For 10 point defects in crystals that contain chlorine, the change in volume per atom and distance to the site's neighbours given below were obtained from PBE+D3(BJ) calculations performed in GPAW.

```
crystal     crystal structure                                                               defect  change in volume (%)  mean distance to neighbours (Å)
Ru2Br5Cl                 Amm2                                                                20% S                 -2.49                           2.2037
TiAsCl                   P3m1                      11.1% S, −1% biaxial strain in the (0001) plane                 -0.65                           2.4097
As4P3Cl3                   Pc                                            S-doped, cell of 40 atoms                 -0.09                           2.5232
ZrHfBr3Cl3               P31m                                                             16.7% Se                  1.18                           2.5504
Cu2BrCl                P4_2cm                                           Ag-doped, cell of 32 atoms                  1.38                           2.4788
LiCl                     Immm  Se-doped, +1.6% biaxial strain in the (110) plane, cell of 32 atoms                  1.72                           2.6387
Al2Se2BrCl               Pmm2                    12.5% Sb, −1.2% biaxial strain in the (001) plane                  1.99                           2.6795
ZnCl2                P4_2/nmc                                           Ga-doped, cell of 24 atoms                  2.11                           2.4489
CuBiSCl2                 Cmcm                                                             16.7% Br                  3.15                           2.6583
Cd2PCl                   P3m1                                                             16.7% Bi                  5.98                           2.6356
```

For the majority of entries, a larger change in volume per atom is accompanied by a larger distance to the site's neighbours. The tendency does not hold for Ga-doped ZnCl2 relative to ZrHfBr3Cl3 with 16.7% Se: with 2.11 % against 1.18 %, Ga-doped ZnCl2 has the larger change in volume per atom, but its distance to the site's neighbours of 2.4489 Å is smaller than that of ZrHfBr3Cl3 with 16.7% Se, 2.5504 Å. Likewise, Cd2PCl with 16.7% Bi has a larger change in volume per atom than Al2Se2BrCl with 12.5% Sb (5.98 % and 1.99 %, respectively), while the distance to the site's neighbours of Cd2PCl with 16.7% Bi (2.6356 Å) is smaller than that of Al2Se2BrCl with 12.5% Sb (2.6795 Å). Among the entries, the largest change in volume per atom belongs to Cd2PCl with 16.7% Bi, at 5.98 %, and the smallest to Ru2Br5Cl with 20% S, at -2.49 %.